## Poisson's ratio, lattice parameter a and transverse speed of sound of crystals of space group F-43m that contain sulfur: calculated values

We calculated the Poisson's ratio, lattice parameter a and transverse speed of sound of 7 crystals of space group F-43m that contain sulfur with PET-OMat-S, using UPET, and collected the results in the table below.

```
crystal    Poisson's ratio    a (Å)  transverse speed of sound (km/s)
MoTeS                0.361  10.2854                              1.77
Nb4FeS8              0.408  10.0610                              1.86
Ta4FeS8              0.368  10.0259                              1.86
GaCo4AuS8            0.288   9.7021                              3.10
ZnCo4CuS8            0.333   9.5573                              2.84
Mn4GeS8              0.344   9.4814                              2.95
Cr4GeS8              0.245   9.4617                              3.52
```

The lattice parameter a ranged from 9.4617 Å for Cr4GeS8 to 10.2854 Å for MoTeS. Across the table, the lattice parameter a mostly decreased where the transverse speed of sound increased. The tendency did not hold for GaCo4AuS8 compared with ZnCo4CuS8: with a higher transverse speed of sound (3.10 km/s against 2.84 km/s), GaCo4AuS8 had a larger lattice parameter a, 9.7021 Å against 9.5573 Å.